Point defects in crystals that contain scandium, change in volume per atom and distance to the site's neighbours

The table below holds the change in volume per atom and distance to the site's neighbours for 10 point defects in crystals that contain scandium. All values are computed with LDA in CP2K.

| crystal | crystal structure | defect | change in volume (%) | mean distance to neighbours (Å) |
|---|---|---|---|---|
| Sc2Ge3Te3Se3 | C2/m | S-doped, cell of 33 atoms | −0.7 | 2.7657 |
| ScInGe2Te5 | P3m1 | 5% Sb | −0.5 | 2.7241 |
| Sc2Al2InN5 | R3m | 20% O | −0.1 | 2.1999 |
| Sc2AlGaN4 | I-4 | Ge-doped, cell of 32 atoms | 0.2 | 1.8590 |
| YSc2Al2N5 | R3m | 20% C | 2.0 | 2.3421 |
| Sc3InN4 | I4/mmm | 25% C | 2.3 | 2.2717 |
| Cs2NaScCl6 | Fm-3m | La-doped, cell of 40 atoms | 4.3 | 2.6772 |
| Sc2O3 | R-3c | 25% Sn | 4.9 | 2.2417 |
| YScO3 | R3c | 16.7% Cl | 14.4 | 2.6358 |
| Sc5GaN6 | P4/mmm | 16.7% Si | 17.1 | 2.8107 |

I find the largest change in volume per atom for Sc5GaN6 with 16.7% Si (17.1 %) and the smallest change in volume per atom for S-doped Sc2Ge3Te3Se3 (−0.7 %). Across this table, the change in volume per atom shows no clear dependence on the distance to the site's neighbours.